The formation energy, lattice parameter a and maximum atomic spin moment of crystals of space group P312

The table covers 10 crystals of space group P312. For each one it lists the formation energy, lattice parameter a and maximum atomic spin moment, as calculated in the unnamed code with r2SCAN.

```
crystal   formation energy (eV/atom)  a (Å)  max. spin moment of an atom (μB)
KMnCuCl6                       -1.30   6.30                             3.948
SrMnTeO6                       -2.05   5.08                             2.636
SrReTeO6                       -1.82   5.41                             0.686
SrMnSO6                        -1.94   4.76                             2.594
SrMnWO6                        -2.55   5.07                             2.645
SrMnSeO6                       -1.83   4.90                             2.591
KLiMnCl6                       -1.61   6.30                             2.995
KMnAgCl6                       -1.28   6.69                             3.066
TiAl10W                        -0.20   4.90                             0.783
KNaMnCl6                       -1.61   6.71                             2.994
```

You will see that lattice parameter a and maximum atomic spin moment tend to rise together: where the lattice parameter a is larger, the maximum atomic spin moment is mostly larger as well. SrReTeO6 and SrMnSO6 run against this: SrReTeO6 has the larger lattice parameter a (5.41 Å against 4.76 Å), yet its maximum atomic spin moment is smaller (0.686 μB against 2.594 μB). The 4 crystals that contain potassium have a mean maximum atomic spin moment of 3.251 μB. For the others the mean is 1.989 μB.